# Formation energy and volume per atom of crystals of space group R3m

We calculated the formation energy and volume per atom of 10 crystals of space group R3m with PBE+D3(BJ) in VASP 6.6.1. The table gives the values. The mean atomic mass was taken from the chemical formula and was not calculated.

| crystal | formation energy (eV/atom) | volume per atom (Å³) | mean atomic mass (u) |
|---|---|---|---|
| GePbP2 | 0.1616 | 26.94 | 85 |
| SnAs2P2I2 | 0.0573 | 24.64 | 83 |
| BiSb3Se6 | -0.3029 | 26.69 | 105 |
| ScSb3Te6 | -0.3859 | 30.78 | 118 |
| GaInS2 | -0.6233 | 23.64 | 62 |
| MoAsF | -0.8167 | 16.00 | 63 |
| HfTeSe | -0.9174 | 26.80 | 128 |
| NbSeS | -1.0141 | 19.68 | 68 |
| TaWS4 | -1.0457 | 17.90 | 82 |
| ScNbPS2 | -1.2867 | 18.58 | 47 |

On the whole, the volume per atom was larger where the mean atomic mass was higher, although the tendency was not strict. The tendency did not hold for TaWS4 and GaInS2. Although the mean atomic mass of TaWS4 was higher (82 u, compared with 62 u), its volume per atom came out smaller (17.90 Å³, compared with 23.64 Å³). A mean volume per atom of 19.95 Å³ was found for the 4 crystals that contain sulfur, and one of 25.31 Å³ for all others.